# Survey of crystals of space group P6_3/mmc: birefringence, band gap and effective electron mass

Each of the 9 crystals of space group P6_3/mmc in the table has its birefringence, band gap and effective electron mass from a calculation with PBE, run in VASP 6.6.1.

\begin{tabular}{lrrr}
\hline
crystal & birefringence, extraordinary less ordinary index & band gap (eV) & electron mass (mₑ) \\
\hline
CuScO2 & -0.1545 & 2.38 & 1.1 \\
K2CO3 & -0.1400 & 3.30 & 0.6 \\
YCuO2 & -0.1235 & 2.64 & 0.7 \\
AlInO3 & -0.0496 & 2.14 & 0.3 \\
CaClF & -0.0147 & 5.54 & 0.6 \\
YGaO3 & -0.0063 & 2.49 & 0.3 \\
PbClF & -0.0005 & 3.53 & 0.6 \\
CsMgCl3 & 0.0169 & 5.11 & 0.4 \\
AlN & 0.1125 & 3.22 & 0.3 \\
\hline
\end{tabular}

The birefringence ranges from -0.1545 for CuScO2 to 0.1125 for AlN. As a rule, though not without exceptions, a higher birefringence goes with a smaller effective electron mass in this table.

PbClF and AlInO3 go against the tendency. With -0.0005 against -0.0496, the birefringence of PbClF is higher, while its effective electron mass, 0.6 mₑ, is larger than that of AlInO3, 0.3 mₑ. A mean birefringence of -0.0948 holds for the 5 crystals that contain oxygen, against 0.0285 for the rest. Band gaps calculated with PBE are usually smaller than measured ones.